### Computed in-plane Young's modulus and mean nearest-neighbour distance of sheets that contain tantalum

Calculated in-plane Young's modulus and mean nearest-neighbour distance of 9 sheets that contain tantalum are collected in the table. All values were obtained with PBE in the unnamed code.

```
crystal	in-plane Young's modulus (N/m)	mean nearest-neighbour distance (Å)
TaWS4	119.81	2.436
TaNbW2S8	116.79	2.434
TaS2	103.10	2.483
Ta3Se2S4	98.64	2.507
TaSeS	95.27	2.524
TaFeSe4	75.55	2.456
HfTaSe4	72.50	2.630
ZrHfTa2Se8	71.47	2.631
ZrTaSe4	70.49	2.632
```

Crystals with a larger mean nearest-neighbour distance tend to have a lower in-plane Young's modulus. Compared with TaFeSe4, Ta3Se2S4 has a larger mean nearest-neighbour distance (2.507 Å against 2.456 Å) but a higher in-plane Young's modulus (98.64 N/m against 75.55 N/m), contrary to the trend. The mean in-plane Young's modulus is 106.72 N/m among the 5 crystals that contain sulfur and 72.50 N/m among the rest.